Table of shear modulus and elastic constant C44 for crystals that contain silver

Using MACE with MACE-MPA-0+D3(BJ), we computed the shear modulus and elastic constant C44 of 12 crystals that contain silver. The results are listed in the table.

```
crystal             shear modulus (GPa)  C44 (GPa)
Na2InAgO2 (I4mm)                   8.39          1
NaAgCO3 (P6_3/mmc)                13.52          4
AlAgPt3O8 (R3m)                   23.23          5
AgBiAsI (R3m)                      8.49          8
InAgSe2 (P-4m2)                    8.45         13
AlCd2AgTe4 (I-42m)                12.11         19
Li7Ag2N3 (R-3m)                   39.88         21
AlInAg2O4 (P-6m2)                 47.46         22
In2CuAgS4 (P-4m2)                 17.48         23
AlGaAg2O4 (R-3m)                  60.94         26
TaAgN2 (R-3m)                     67.04         34
Al5AgSe8 (F-43m)                  21.36         36
```

Crystals with a higher elastic constant C44 tended to have a higher shear modulus as well. This did not hold for InAgSe2 and NaAgCO3. The elastic constant C44 of InAgSe2 was higher, 13 GPa against 4 GPa, yet its shear modulus was lower, 8.45 GPa against 13.52 GPa. The shear modulus ranged from 8.39 GPa for Na2InAgO2 to 67.04 GPa for TaAgN2.